8 crystals of space group R3m with their band gap, maximum zone-centre phonon frequency without LO shift and formation energy, calculated with rev-vdW-DF2 in CP2K 2026.2.

| crystal | band gap (eV) | max. phonon at Γ, no LO shift (cm⁻¹) | formation energy (eV/atom) |
|---|---|---|---|
| LiAlTe2 | 0.26 | 404 | −0.63 |
| Al2TeSe | 1.02 | 438 | −0.60 |
| LiInTe2 | 0.00 | 371 | −0.55 |
| LiGaTe2 | 0.00 | 391 | −0.53 |
| HfTiC2 | 0.31 | 684 | −0.34 |
| ReSeS | 0.00 | 359 | −0.26 |
| GeSb2Se4 | 0.33 | 205 | −0.25 |
| Ge3C | 0.00 | 585 | 0.57 |

In this table, band gap does not follow maximum zone-centre phonon frequency without LO shift in any clear way. With one element replaced down its group (LiAlTe2 404 cm⁻¹, LiGaTe2 391 cm⁻¹, LiInTe2 371 cm⁻¹), maximum zone-centre phonon frequency without LO shift goes down at each step. Maximum zone-centre phonon frequency without LO shift is highest for HfTiC2 (684 cm⁻¹) and lowest for GeSb2Se4 (205 cm⁻¹). Crystals that contain selenium (3 of them) average 334 cm⁻¹ in maximum zone-centre phonon frequency without LO shift, against 487 cm⁻¹ for the others.